Calculations with r2SCAN in VASP provided the formation energy and effective hole mass of the 14 crystals that contain cadmium listed here.

| crystal | formation energy (eV/atom) | hole mass (mₑ) |
|---|---|---|
| In2CdSnP4 (I-42m) | -0.270 | 0.2 |
| Mg3Cd3As4 (P-43m) | -0.325 | 0.2 |
| Cd5HgTe6 (Cm) | -0.500 | 0.2 |
| ZnCdTe2 (R3m) | -0.544 | 0.2 |
| Zn3CdTe3Se (R3m) | -0.603 | 0.2 |
| Cd4TeSeS2 (P1) | -0.703 | 0.3 |
| MgCd3HgSe5 (Cm) | -0.788 | 0.2 |
| ZnCd3S4 (Cm) | -0.831 | 0.4 |
| ZnCd2S3 (Imm2) | -0.847 | 0.4 |
| TiCdN2 (I-42d) | -0.891 | 1.0 |
| Zn4Cd3O7 (Imm2) | -1.429 | 0.3 |
| Cs2CdPbBr6 (P4/mmm) | -1.581 | 0.2 |
| Mg4Cd3O7 (C2/m) | -2.181 | 1.2 |
| MgCdSi4Sn2O12 (C2) | -2.505 | 1.4 |

The effective hole mass and the formation energy tend to run in opposite directions: a larger effective hole mass usually comes with a lower formation energy. Cd4TeSeS2 and Cs2CdPbBr6 run against this tendency. The effective hole mass is 0.3 mₑ for Cd4TeSeS2 and 0.2 mₑ for Cs2CdPbBr6, but the formation energy of Cd4TeSeS2, -0.703 eV/atom, is higher than that of Cs2CdPbBr6, -1.581 eV/atom. In this set, MgCdSi4Sn2O12 has the lowest formation energy, -2.505 eV/atom, and In2CdSnP4 the highest, -0.270 eV/atom.